### Table of density of states near the Fermi level, change in volume per atom and distance to the site's neighbours for point defects in crystals that contain silicon

For each of 6 point defects in crystals that contain silicon, the table gives density of states near the Fermi level, change in volume per atom and distance to the site's neighbours. The values come from calculations with revPBE, carried out in SIESTA.

```
crystal     crystal structure                                              defect  DOS within 0.4 eV of the Fermi level (states/eV per atom)  change in volume (%)  mean distance to neighbours (Å)
CoNiSi4                  R-3m                          Pt-doped, cell of 24 atoms                                                       0.23                 3.665                             2.48
Si5Sn3                    R3m  8.33% Sb, +1.6% biaxial strain in the (0001) plane                                                       0.13                 0.267                             2.73
Co2NiRuSi8             P4/mmm                          Ga-doped, cell of 24 atoms                                                       0.29                 4.240                             2.57
BaIn4Si3               P4/mmm                                            8.33% Ge                                                       0.48                 0.621                             3.02
Ca3LaSi8                P-4m2                                            6.25% Al                                                       0.31                 0.185                             2.45
Cr3Si                   Pm-3n                                              25% Ga                                                       0.72                 1.506                             2.58
```

The highest density of states near the Fermi level in the table belongs to Cr3Si with 25% Ga (0.72 states/eV per atom), the lowest density of states near the Fermi level to Si5Sn3 with 8.33% Sb (0.13 states/eV per atom). The data give no consistent trend of density of states near the Fermi level with distance to the site's neighbours.